Data set: crystals of space group C2/m that contain oxygen and their maximum zone-centre phonon frequency without LO shift, effective electron mass, static permittivity and refractive index

Below are 13 crystals of space group C2/m that contain oxygen. Their maximum zone-centre phonon frequency without LO shift, effective electron mass, static permittivity and refractive index were computed at the r2SCAN level with the unnamed code.

```
crystal     max. phonon at Γ, no LO shift (cm⁻¹)  electron mass (mₑ)  static relative permittivity  long-wavelength refractive index
MgZn4O5                                    530.2                 0.2                         20.44                              2.08
Mg5Zn2O7                                   591.1                 0.3                         12.74                              1.85
Y2ScAg3O6                                  620.3                 0.6                         10.82                              2.20
ThZr2O6                                    719.0                 1.7                         18.12                              2.04
Ga2O3                                      761.5                 0.3                         10.94                              1.94
Mg2SiGeO6                                  792.5                 0.4                         16.57                              1.85
Al2O3                                      843.3                 0.4                          8.34                              1.72
Al2Ga2SnO8                                 849.8                 0.3                          8.98                              1.82
Al2Ga2GeO8                                 887.9                 0.3                          9.28                              1.82
HfGeO4                                     935.7                 0.5                         14.73                              1.92
MgAs2O6                                    968.7                 0.4                         20.00                              1.78
Lu2Si2O7                                  1107.7                 0.5                          8.46                              1.76
BaSnP2O8                                  1187.4                 0.6                          9.76                              1.67
```

There is a general trend between the maximum zone-centre phonon frequency without LO shift and the refractive index. It is not strict, but a higher maximum zone-centre phonon frequency without LO shift mostly means a lower refractive index. An exception to the trend: HfGeO4 has a higher maximum zone-centre phonon frequency without LO shift than Al2O3 (935.7 cm⁻¹ against 843.3 cm⁻¹), but a higher refractive index (1.92 against 1.72). We find the same kind of exception for Ga2O3 and Mg5Zn2O7. Here Ga2O3 has the higher maximum zone-centre phonon frequency without LO shift, 761.5 cm⁻¹ compared with 591.1 cm⁻¹. Its refractive index should then follow the tendency. Instead, the refractive index of Ga2O3 is higher, at 1.94 compared with 1.85 for Mg5Zn2O7.